Each row is one of 13 films with (11-20) faces that contain copper. The surface energy and mean nearest-neighbour distance come from calculations with PET-MAD-S 1.6. The program was UPET 0.3.1.

| crystal | crystal structure | film | surface energy (J/m²) | mean nearest-neighbour distance (Å) |
|---|---|---|---|---|
| Al2CuSiN4(11-20) | P-6m2 | 4.7 Å | 2.1 | 1.8115 |
| TaCu(11-20) | R-3m | 9.7 Å | 2.0 | 2.6267 |
| ZnCu6(11-20) | R-3m | 5.1 Å | 1.7 | 2.4446 |
| Al4CuRu(11-20) | R-3m | 8.2 Å | 1.4 | 2.4417 |
| CuAg(11-20) | R-3m | 4.1 Å | 1.3 | 2.5710 |
| AlCuAg(11-20) | R3m | 5.7 Å | 1.2 | 2.5050 |
| CuAu6(11-20) | R-3m | 5.8 Å | 1.1 | 2.6642 |
| SrGaCu2(11-20) | R-3m | 6.3 Å | 1.1 | 2.5808 |
| SrCaCu2Sb2(11-20) | P-3m1 | 4.5 Å | 0.9 | 2.6472 |
| CuSi2P3(11-20) | P3m1 | 5.6 Å | 0.6 | 2.2142 |
| ScCu2IN2(11-20) | P-6m2 | 9.7 Å | 0.5 | 2.1002 |
| InCuSeS(11-20) | P3m1 | 4.0 Å | 0.3 | 2.3650 |
| GaCuSeS(11-20) | P3m1 | 3.9 Å | 0.2 | 2.2717 |

These crystals show no clear relation between surface energy and mean nearest-neighbour distance. For the 3 crystals that contain aluminium, the surface energy averages 1.6 J/m². For all the others it averages 1.0 J/m². Of all the crystals here, Al2CuSiN4(11-20) has the highest surface energy: 2.1 J/m². At the other end sits GaCuSeS(11-20), with 0.2 J/m².